**Calculated maximum shift of a host atom, defect formation energy and outward shift of the neighbours for point defects in crystals that contain tin**

The maximum shift of a host atom, defect formation energy and outward shift of the neighbours of 17 point defects in crystals that contain tin are tabulated below. I obtained them from calculations with r2SCAN, carried out in the unnamed plane-wave code.

| crystal | crystal structure | defect | max. shift of a host atom (Å) | defect formation energy (eV) | mean outward shift of neighbours (Å) |
|---|---|---|---|---|---|
| Si3Ge6Sn | R3m | Sn-on-Ge antisite (site 6 of 6), cell of 30 atoms | 0.171 | 0.251 | 0.1 |
| Ge7Sn | Pmn2_1 | Ge-on-Sn antisite, cell of 32 atoms | 0.146 | 0.291 | -0.1 |
| CuPd2Sn | P4/mmm | Cu vacancy, cell of 31 atoms | 0.080 | 0.315 | 0.0 |
| Sn4As3 | R-3m | Sn vacancy (6-fold site), cell of 27 atoms | 0.118 | 0.583 | 0.1 |
| ZnSnP2 | P-4m2 | Zn-on-Sn antisite, cell of 32 atoms | 0.135 | 1.157 | -0.1 |
| SnPS3 | Pc | S vacancy (site 1 of 6), cell of 39 atoms | 1.117 | 1.249 | -0.2 |
| PtSn4 | Ccce | Pt vacancy, cell of 29 atoms | 0.121 | 1.354 | -0.1 |
| Sn2TeS3 | Ima2 | S vacancy (site 2 of 2), cell of 23 atoms | 0.533 | 1.494 | 0.1 |
| CdCu2SnS4 | I-42m | Cd-on-S antisite, cell of 32 atoms | 0.607 | 2.573 | 0.3 |
| SnPb5Se2S4 | Cmmm | Sn-on-Se antisite (site 1 of 2), cell of 24 atoms | 0.120 | 2.661 | 0.0 |
| SiGe7Sn2 | Cm | Sn vacancy (next to 4 Ge), cell of 29 atoms | 0.510 | 2.736 | -0.4 |
| Si3Sn | P-4m2 | Sn vacancy, +1.6% biaxial strain in the (001) plane, cell of 31 atoms | 0.521 | 4.135 | -0.4 |
| TiPtSn | half-Heusler | Sn vacancy, cell of 23 atoms | 0.025 | 4.415 | 0.0 |
| Rb2SnBr3Cl3 | Fmm2 | Sn vacancy, cell of 35 atoms | 2.023 | 5.881 | -0.3 |
| SiGe3Sn2N8 | R3m | Sn vacancy (4-fold site), cell of 27 atoms | 0.110 | 7.719 | 0.1 |
| SnSiO4 | C222_1 | Sn vacancy, cell of 23 atoms | 0.933 | 11.262 | 0.5 |
| Ba2ZrSnO6 | Fm-3m | Sn vacancy, cell of 39 atoms | 0.101 | 12.012 | 0.1 |

Knowing the outward shift of the neighbours of a crystal in this set tells me little about its maximum shift of a host atom. The Sn vacancy in Rb2SnBr3Cl3 has the largest maximum shift of a host atom in the table, at 2.023 Å, and the Sn vacancy in TiPtSn the smallest maximum shift of a host atom, at 0.025 Å. I treat the defects as neutral, with energies for exchanging atoms with the pure elements.